Calculated effective hole mass, shear modulus, Poisson's ratio and bulk modulus of crystals of space group I4/mmm

This table contains 6 crystals of space group I4/mmm. Their effective hole mass, shear modulus, Poisson's ratio and bulk modulus were computed with PBE in the unnamed plane-wave code.

| crystal | hole mass (mₑ) | shear modulus (GPa) | Poisson's ratio | bulk modulus (GPa) |
|---|---|---|---|---|
| Sc3In2N5 | 0.5 | 119.29 | 0.2300 | 181.17 |
| Na4MgTe2Cl2 | 0.5 | 13.08 | 0.2765 | 24.91 |
| Cs2Pb2I5Br | 0.2 | 6.81 | 0.3063 | 15.31 |
| Cs2Pb2IBr5 | 0.2 | 7.73 | 0.3106 | 17.82 |
| LiAuO | 1.8 | 23.34 | 0.3458 | 67.92 |
| LiAgS | 1.3 | 6.26 | 0.4066 | 31.42 |

A general tendency is observed for the bulk modulus and the effective hole mass to rise together. One departure is seen for Sc3In2N5, whose bulk modulus of 181.17 GPa is higher than the 31.42 GPa of LiAgS, while its effective hole mass of 0.5 mₑ is smaller than the 1.3 mₑ of LiAgS.